### Crystals of space group Im-3m that contain nickel and their density, lattice parameter a and minimum optical phonon frequency

For 6 crystals of space group Im-3m that contain nickel, we compute the density, lattice parameter a and minimum optical phonon frequency with PBEsol, using VASP 6.6.1, and collect the results in the table below. The formula of each crystal fixes its mean atomic mass, so this column is not a result of the calculations.

| crystal | density (g/cm³) | a (Å) | mean atomic mass (u) | min. optical phonon at Γ (cm⁻¹) |
|---|---|---|---|---|
| Cd4Ni | 7.91 | 5.98 | 101.7 | 15.54 |
| Zn4Ni | 6.61 | 5.44 | 64.0 | -38.52 |
| Al3Ni4Pt | 8.79 | 5.78 | 63.8 | -82.23 |
| Al3Ni4Sn | 7.13 | 5.87 | 54.3 | 88.37 |
| Al3InNi4 | 7.08 | 5.87 | 53.8 | 84.88 |
| TiAl3Ni4 | 6.24 | 5.79 | 45.4 | 116.05 |

The minimum optical phonon frequency and the mean atomic mass mostly move in opposite directions: a higher minimum optical phonon frequency usually comes with a lower mean atomic mass. The trend breaks for Cd4Ni and Al3Ni4Pt. Although the minimum optical phonon frequency of Cd4Ni is higher (15.54 cm⁻¹, compared with -82.23 cm⁻¹ for Al3Ni4Pt), the mean atomic mass of Cd4Ni is higher (101.7 u, compared with 63.8 u). The highest minimum optical phonon frequency we find is that of TiAl3Ni4, 116.05 cm⁻¹, and the lowest minimum optical phonon frequency is that of Al3Ni4Pt, -82.23 cm⁻¹.

A minus sign in front of a phonon frequency in this table marks an imaginary frequency, and this means the structure is not stable in this form.